The table lists the minimum direct gaps of 17 crystals of two elements, calculated with AM05 in SIESTA 5.4.2. The crystal structures used here had been relaxed beforehand with r2SCAN. The column for the mean atomic mass is derived from the chemical formula of each crystal.

| crystal | minimum direct gap (eV) | mean atomic mass (u) |
|---|---|---|
| Al2O3 (R-3c) | 6.2 | 20 |
| Si3Ge11 (R3m) | 0.5 | 63 |
| Ta2O5 (C2/c) | 3.3 | 63 |
| Ta2O5 (Pmmn) | 2.8 | 63 |
| Mg2Ge (antifluorite) | 1.2 | 40 |
| Lu2S3 (Pnma) | 0.6 | 89 |
| RuSe2 (Pa-3) | 0.7 | 86 |
| LaBr3 (P6_3/m) | 3.1 | 95 |
| OsP2 (Pnnm) | 1.0 | 84 |
| SiO2 (C2/c) | 6.1 | 20 |
| Si3Sn (C2/m) | 0.3 | 51 |
| CrSi2 (P6_222) | 0.5 | 36 |
| WO3 (P6/mmm) | 1.3 | 58 |
| SrS (rock salt) | 3.0 | 60 |
| Bi2O3 (P2_1/c) | 2.5 | 93 |
| SiGe2 (I4_1/amd) | 0.6 | 58 |
| GaN (wurtzite) | 2.0 | 42 |

The minimum direct gap ranges from 0.3 eV for Si3Sn to 6.2 eV for Al2O3. No clear relation between the mean atomic mass and the minimum direct gap is seen in this table.